For 7 crystals that contain beryllium, the band gaps were calculated with sX-LDA, using VASP, and are given below. The geometries used here came from an earlier relaxation with r2SCAN. The mean atomic mass was taken from the formula and was not calculated.

```
crystal	structure	mean atomic mass (u)	band gap (eV)
BeSnSb2	I-42d	92.81	0.375
BeCu2SnSe4	I-4	71.34	1.248
BeSnP2	I-42d	47.42	1.322
Be2C	antifluorite	10.01	1.558
BeCu2SnSe4	Aem2	71.34	0.000
BeCu2SnSe4	Ama2	71.34	0.000
BeSnAs2	I-42d	69.39	1.079
```

Where the band gap was larger, the mean atomic mass was usually lower. The tendency did not hold for BeSnSb2 and BeCu2SnSe4 (Aem2). BeSnSb2 had a band gap of 0.375 eV and a mean atomic mass of 92.81 u, while BeCu2SnSe4 (Aem2) had 0.000 eV and 71.34 u, so the larger band gap came with the higher mean atomic mass.

The series BeSnP2 1.322 eV, BeSnAs2 1.079 eV, BeSnSb2 0.375 eV differed in one element only, taken from successive rows of one group. Each step down gave a lower band gap. Of the crystals in the table, 3 contain selenium. Their band gap averaged 0.416 eV, whereas the others averaged 1.083 eV.